### Data on crystals of space group P4/mmm: Drude plasma energy, mean nearest-neighbour distance, phonon-limited resistivity at 300 K and formation energy

Listed here are 19 crystals of space group P4/mmm with their Drude plasma energy, mean nearest-neighbour distance, phonon-limited resistivity at 300 K and formation energy. All values were calculated with r2SCAN in the unnamed plane-wave code.

| crystal | Drude plasma energy (eV) | mean nearest-neighbour distance (Å) | resistivity from phonons at 300 K (μΩ cm) | formation energy (eV/atom) |
|---|---|---|---|---|
| AlGaRu2 | 7.42 | 2.59 | 9 | -0.525 |
| Al3AuRu2 | 5.29 | 2.57 | 7 | -0.698 |
| WMoSi4 | 2.47 | 2.59 | 14 | -0.393 |
| TaAl2Rh | 5.36 | 2.76 | 17 | -0.513 |
| TiMoSi4 | 4.48 | 2.62 | 23 | -0.409 |
| Nb3AlCu2 | 5.15 | 2.76 | 19 | -0.082 |
| WMo2 | 7.63 | 2.73 | 6 | -0.005 |
| Ti2RuMo | 6.62 | 2.68 | 12 | -0.446 |
| In4NiCu | 7.53 | 2.68 | 5 | -0.138 |
| HfTiC2 | 3.62 | 2.25 | 18 | -1.027 |
| TiAl2Ni | 4.32 | 2.56 | 13 | -0.585 |
| TiAl2Co | 4.56 | 2.54 | 15 | -0.478 |
| NbMo3 | 7.64 | 2.76 | 5 | -0.088 |
| Al3Cu2Ru | 5.59 | 2.56 | 7 | -0.466 |
| NbMo2 | 7.55 | 2.76 | 5 | -0.109 |
| TiTa2Mo3 | 7.36 | 2.77 | 14 | -0.125 |
| Ti3Ru2Mo | 5.56 | 2.67 | 14 | -0.581 |
| Ti2InW | 3.75 | 2.78 | 33 | -0.226 |
| Al3NiCu2 | 6.46 | 2.51 | 7 | -0.377 |

At 7.64 eV, the Drude plasma energy of NbMo3 is the highest in the table, while WMoSi4 has the lowest, 2.47 eV. On the whole, the Drude plasma energy runs against the phonon-limited resistivity at 300 K, with a higher phonon-limited resistivity at 300 K usually accompanied by a lower Drude plasma energy. For TiTa2Mo3 and Al3AuRu2, the tendency is reversed. Although TiTa2Mo3 has the higher phonon-limited resistivity at 300 K (14 μΩ cm against 7 μΩ cm), its Drude plasma energy of 7.36 eV is higher than that of Al3AuRu2, 5.29 eV.